### Crystals that contain nitrogen and their calculated volume per atom and effective electron mass

For 10 crystals that contain nitrogen the table gives volume per atom and effective electron mass. The numbers were calculated with AM05, run in SIESTA.

```
crystal           volume per atom (Å³)  electron mass (mₑ)
AlBN2 (P3m1)                       8.2                0.49
Li3AgH8N4 (I-4)                    8.6                0.50
GaBN2 (P3m1)                       8.6                0.40
InBN2 (P3m1)                      10.5                0.17
InBN2 (R3m)                       10.5                0.17
YScGaN3 (P3m1)                    11.7                0.35
Al2In3N5 (I-4m2)                  13.5                0.09
YAlN2 (P3m1)                      14.1                0.31
ScInN2 (P3m1)                     14.9                0.21
GeSn2N4 (P2_1/m)                  15.5                0.11
```

Li3AgH8N4 has the largest effective electron mass in the table, 0.50 mₑ, while Al2In3N5 has the smallest, 0.09 mₑ. A larger volume per atom usually comes with a smaller effective electron mass here, with some exceptions. The trend fails for YAlN2 and InBN2 (P3m1). YAlN2 leads in volume per atom, 14.1 Å³ to 10.5 Å³, and yet its effective electron mass of 0.31 mₑ is larger than the 0.17 mₑ of InBN2 (P3m1). Down one group, AlBN2 0.49 mₑ, GaBN2 0.40 mₑ, InBN2 (P3m1) 0.17 mₑ, the effective electron mass decreases each time. The mean effective electron mass is 0.16 mₑ for the 4 crystals that contain indium and 0.36 mₑ for all the others.